### Computed surface energy and mean nearest-neighbour distance of films with (100) faces that contain antimony

The following table gives calculated surface energy and mean nearest-neighbour distance for 9 films with (100) faces that contain antimony. The calculations used MACE-MPA-0 as implemented in MACE.

\begin{tabular}{lrrrr}
\hline
crystal & crystal structure & film & surface energy (J/m²) & mean nearest-neighbour distance (Å) \\
\hline
Ni3Sb(100) & Pmmn & 6.4 Å & 1.26 & 2.5486 \\
TiGaSb(100) & Fdd2 & 4.0 Å & 0.98 & 2.6587 \\
InNi2Sb(100) & Pmn2\_1 & 7.6 Å & 0.94 & 2.5638 \\
Mn2AlSb(100) & P2\_1 & 4.9 Å & 0.76 & 2.5337 \\
Cu3Sb(100) & Pmmn & 4.3 Å & 0.67 & 2.5485 \\
La2SbTe3(100) & P4/nmm & 8.8 Å & 0.56 & 3.1176 \\
Ga3SbAsP(100) & Imm2 & 8.2 Å & 0.50 & 2.4472 \\
Al2GaSb2As(100) & Imm2 & 8.5 Å & 0.49 & 2.5362 \\
In5Sb2As3(100) & Imm2 & 6.8 Å & 0.43 & 2.6846 \\
\hline
\end{tabular}

Across the table, the surface energy and the mean nearest-neighbour distance vary without a recognizable connection. Among the crystals listed, La2SbTe3(100) has the largest mean nearest-neighbour distance, at 3.1176 Å, and Ga3SbAsP(100) the smallest mean nearest-neighbour distance, at 2.4472 Å.